## Calculated mean nearest-neighbour distance and band gap for sheets that contain tellurium

Below are calculated values of the mean nearest-neighbour distance and band gap for 8 sheets that contain tellurium. The method throughout was PBE, run in VASP 6.6.1.

| crystal | mean nearest-neighbour distance (Å) | band gap (eV) |
|---|---|---|
| Sc2Sb2Te2Se3S | 2.751 | 1.35 |
| Mo4Te4SeS3 | 2.540 | 1.09 |
| Bi2Sb2Te2SeS3 | 2.807 | 0.98 |
| Cu2Te4BrCl | 2.462 | 0.92 |
| Bi2SbAsTe3S3 | 2.730 | 0.77 |
| MnBi2Te2S2 | 2.831 | 0.52 |
| Ta2NbSnTe4Se4 | 2.702 | 0.00 |
| ReWTe4 | 2.711 | 0.00 |

No obvious pattern links the band gap of these crystals to their mean nearest-neighbour distance.